**Net spin moment per atom, transverse speed of sound and shear modulus of crystals that contain cadmium**

Each row of the table belongs to one of 9 crystals that contain cadmium and shows its net spin moment per atom, transverse speed of sound and shear modulus, as the unnamed code calculates them with PBE.

\begin{tabular}{lrrr}
\hline
crystal & net moment per atom (μB) & transverse speed of sound (km/s) & shear modulus (GPa) \\
\hline
MnCdTe2 (P4/mmm) & 1.202 & 1.888 & 23.38 \\
CrAlCdS4 (Imma) & 0.429 & 2.969 & 33.91 \\
CrAl3Cd2S8 (R-3m) & 0.214 & 3.046 & 34.14 \\
Eu3CdO4 (Pm-3m) & 2.571 & 2.440 & 48.82 \\
V2MnCdO7 (C2) & 0.455 & 2.183 & 20.14 \\
Cr3AlCd2S8 (R-3m) & 0.643 & 2.875 & 33.17 \\
MnCdTe2 (I-42d) & 1.250 & 1.550 & 12.42 \\
Cr2CdS4 (spinel) & 0.857 & 2.767 & 31.97 \\
MnCdTe2 (R3m) & 1.250 & 1.559 & 12.53 \\
\hline
\end{tabular}

The net spin moment per atom ranges from 0.214 μB for CrAl3Cd2S8 to 2.571 μB for Eu3CdO4. The transverse speed of sound and the net spin moment per atom tend to move in opposite directions: a higher transverse speed of sound usually comes with a smaller net spin moment per atom. The tendency does not hold for Eu3CdO4 and MnCdTe2 (P4/mmm). Although Eu3CdO4 has a higher transverse speed of sound (2.440 km/s against 1.888 km/s), its net spin moment per atom is larger than that of MnCdTe2 (P4/mmm) (2.571 μB against 1.202 μB).